### Density, minimum direct gap and c/a ratio of crystals with the wurtzite structure

Using the unnamed code and PBE, the density, minimum direct gap and c/a ratio were calculated for 7 crystals with the wurtzite structure. The results are tabulated below.

```
crystal,density (g/cm³),minimum direct gap (eV),c/a
BN,3.5,8.2,1.65
AlAs,3.6,1.7,1.64
SiC,3.2,4.0,1.64
ZnS,4.0,2.1,1.64
CdSe,5.3,0.5,1.63
GaN,5.9,1.7,1.63
AlN,3.2,4.0,1.60
```

A higher density usually goes with a smaller minimum direct gap in this table. BN and SiC run counter to this tendency. BN has the higher density of the two, 3.5 g/cm³ against 3.2 g/cm³, but a larger minimum direct gap, 8.2 eV against 4.0 eV. In the sequence BN 8.2 eV, AlN 4.0 eV, GaN 1.7 eV, where a single element descends its group, each step reduces the minimum direct gap.

With PBE, volumes usually come out slightly larger than measured, and densities correspondingly slightly too low.